Survey of crystals of space group R3m with respect to densities of states near the Fermi level

For 7 crystals of space group R3m, the densities of states near the Fermi level were calculated with LDA using SIESTA 5.4.2. The results are collected in the following table. All calculations were performed on structures that had been relaxed beforehand with PBEsol. Mean atomic masses are included for reference. They follow from the formula and are not outputs of the calculations.

| crystal | DOS within 0.2 eV of the Fermi level (states/eV per atom) | mean atomic mass (u) |
|---|---|---|
| InAgSeS | 0.27 | 83.4 |
| Li3Zr2Ir3B | 0.58 | 87.9 |
| Li3Ti2Ir3B | 0.65 | 78.2 |
| Li3Hf2Ir3B | 0.63 | 107.3 |
| VInGe2 | 0.50 | 77.8 |
| Si5GeC2 | 0.25 | 29.6 |
| Si5Ge4C | 0.09 | 44.3 |

The highest density of states near the Fermi level in the table belongs to Li3Ti2Ir3B (0.65 states/eV per atom), the lowest to Si5Ge4C (0.09 states/eV per atom). As a rule, the crystals whose density of states near the Fermi level is higher are also those whose mean atomic mass is higher. The tendency is not without exceptions. One departure from the trend concerns Li3Ti2Ir3B and Li3Zr2Ir3B. With a density of states near the Fermi level of 0.65 states/eV per atom, Li3Ti2Ir3B lies above Li3Zr2Ir3B at 0.58 states/eV per atom, but its mean atomic mass, 78.2 u, is lower than that of Li3Zr2Ir3B, 87.9 u. The 3 crystals that contain boron have a mean density of states near the Fermi level of 0.62 states/eV per atom, compared with 0.28 states/eV per atom for the remaining ones.